Below are the lattice parameter c and mean nearest-neighbour distance of 6 crystals of space group Pmmm. These were computed, not measured. We used HSEsol+SOC as run in the unnamed code.

```
crystal       c (Å)  mean nearest-neighbour distance (Å)
VPdPt         8.216                                 2.65
Ni5Cu4Pd3Sn4  7.671                                 2.63
Ni7Cu4PdSn4   7.632                                 2.58
CuPd2Sn       7.900                                 2.72
NiCu2Pd3Sn2   7.724                                 2.67
Ni2CuSn       7.550                                 2.58
```

Lattice parameter c and mean nearest-neighbour distance tended to rise together. A larger lattice parameter c usually came with a larger mean nearest-neighbour distance. Compare VPdPt with CuPd2Sn. The lattice parameter c of VPdPt was 8.216 Å, that of CuPd2Sn was 7.900 Å. The mean nearest-neighbour distance came to 2.65 Å and 2.72 Å. So the mean nearest-neighbour distance of VPdPt was smaller, against the tendency.